# Calculated lattice parameter a, density and band gap of crystals of space group Pm-3m that contain oxygen

Below are calculated lattice parameter a, density and band gap for 10 crystals of space group Pm-3m that contain oxygen. The method throughout is LDA, and the code is ABINIT. Keep in mind that the mean atomic mass is fixed by the formula and is not an output of the calculations.

| crystal | a (Å) | density (g/cm³) | band gap (eV) | mean atomic mass (u) |
|---|---|---|---|---|
| Sr4Te3O | 6.303 | 4.970 | 1.317 | 93.7 |
| Sr3ZnO4 | 4.908 | 5.508 | 0.000 | 49.0 |
| Sr4TeO3 | 5.623 | 4.914 | 2.020 | 65.8 |
| Ca3SnO | 4.702 | 4.072 | 0.000 | 51.0 |
| BaSr3O4 | 5.177 | 5.554 | 2.147 | 58.0 |
| Mg3ZnO4 | 4.174 | 4.619 | 2.540 | 25.3 |
| Ba4SO3 | 5.729 | 5.558 | 1.707 | 78.7 |
| Sr3CdO4 | 4.960 | 5.979 | 0.683 | 54.9 |
| Ba4S3O | 6.135 | 4.757 | 1.410 | 82.7 |
| Sr3MgO4 | 4.919 | 4.899 | 2.215 | 43.9 |

There is a rough trend in the table: a larger lattice parameter a mostly comes with a higher mean atomic mass. An exception to watch for is Sr3MgO4. Its lattice parameter a of 4.919 Å is above the 4.702 Å of Ca3SnO, and still its mean atomic mass (43.9 u) is lower than that of Ca3SnO (51.0 u). The 3 crystals that contain barium have a mean lattice parameter a of 5.680 Å. The others average 5.084 Å. The volumes here come from LDA, which usually gives them slightly smaller than measured. The densities are therefore slightly too high.